# Computed values for crystals of space group R3m that contain selenium: band gaps

Calculated with RPBE in GPAW, the band gaps of 8 crystals of space group R3m that contain selenium are set out below. Before these calculations, the crystal structures were relaxed with PBE. Mean atomic masses are taken from the formulae and do not come from the calculations.

```
crystal     mean atomic mass (u)  band gap (eV)
ZnPbSeS                     95.9            1.2
ZnCdSe2                     83.9            0.8
ZnCd3Te3Se                 108.0            0.7
ZnCd3TeSe3                  95.9            0.7
NbAu3Se3S                  119.1            0.6
TaAu3Se3S                  130.1            0.5
VAu3Se3S                   113.9            0.5
CdHgTeSe                   129.9            0.0
```

At 1.2 eV, the band gap of ZnPbSeS is the largest in the table. The band gap of CdHgTeSe, at 0.0 eV, is the smallest. There is a general tendency for a larger band gap to be accompanied by a lower mean atomic mass. Compare ZnPbSeS with ZnCdSe2: the band gap is 1.2 eV for ZnPbSeS and 0.8 eV for ZnCdSe2, so larger for ZnPbSeS, whereas the mean atomic mass of ZnPbSeS, 95.9 u, is higher than that of ZnCdSe2, 83.9 u. For the 4 crystals that contain zinc, the band gap averages 0.8 eV. The remaining entries average 0.4 eV.